# Crystals of space group R-3m compared by formation energy, minimum optical phonon frequency and density

Below are 12 crystals of space group R-3m. For each, formation energy, minimum optical phonon frequency and density were computed with MACE-MPA-0 in MACE 0.3.16.

| crystal | formation energy (eV/atom) | min. optical phonon at Γ (cm⁻¹) | density (g/cm³) |
|---|---|---|---|
| FeAu4 | 0.1145 | 28.94 | 16.39 |
| AgAuPdSn | -0.1858 | 26.90 | 11.96 |
| InFe2Co4Sb | 0.0487 | 80.03 | 9.14 |
| NiCu | 0.0162 | 120.60 | 8.93 |
| CdHg4Te4Se | -0.0941 | -57.88 | 8.77 |
| CaAg4As2 | -0.2948 | 57.41 | 7.28 |
| BeSnSe2 | -0.2671 | -99.61 | 5.81 |
| Y2ScAlN4 | -1.5389 | 99.92 | 5.16 |
| Mg4CdTe4Se | -0.7763 | 30.11 | 5.11 |
| Li6AgBiO6 | -1.5689 | -84.41 | 4.91 |
| NaCu3O2 | -0.7288 | 36.45 | 4.60 |
| Mg6CdS7 | -1.2907 | 50.58 | 3.14 |

- No crystal in the table exceeds FeAu4 in density, at 16.39 g/cm³. None falls below Mg6CdS7, at 3.14 g/cm³.
- Sort the rows by density, and the formation energy mostly rises along with it.
- Y2ScAlN4 breaks the tendency. With 5.16 g/cm³, its density is higher than the 4.60 g/cm³ of NaCu3O2. Its formation energy of -1.5389 eV/atom is lower than the -0.7288 eV/atom of NaCu3O2.
- Here too the tendency fails. The density of AgAuPdSn (11.96 g/cm³) is higher than that of NiCu (8.93 g/cm³), but the formation energy of AgAuPdSn (-0.1858 eV/atom) is lower than that of NiCu (0.0162 eV/atom).
- Y2ScAlN4 and Mg4CdTe4Se match in density (5.16 g/cm³, 5.11 g/cm³) but not in formation energy (-1.5389 eV/atom, -0.7763 eV/atom).

A minus sign on a frequency means the frequency is imaginary. The structure is then unstable in this form.